# Formation energy, band gap and mean nearest-neighbour distance across crystals of space group Pmm2

I ran PBE calculations in the unnamed plane-wave code on 6 crystals of space group Pmm2, and the table below collects their formation energy, band gap and mean nearest-neighbour distance.

```
crystal       formation energy (eV/atom)  band gap (eV)  mean nearest-neighbour distance (Å)
KLaHf2O6                           -3.23          3.584                               2.1928
Sr2TiSnO6                          -2.64          2.373                               2.1039
La4Sb2BrClF4                       -2.64          0.190                               2.7587
RhRu5                               0.00          0.000                               2.6510
FeCuAuPt                           -0.08          0.000                               2.6741
SnC7                                1.05          0.000                               1.6566
```

Where the band gap is larger, the formation energy is usually lower.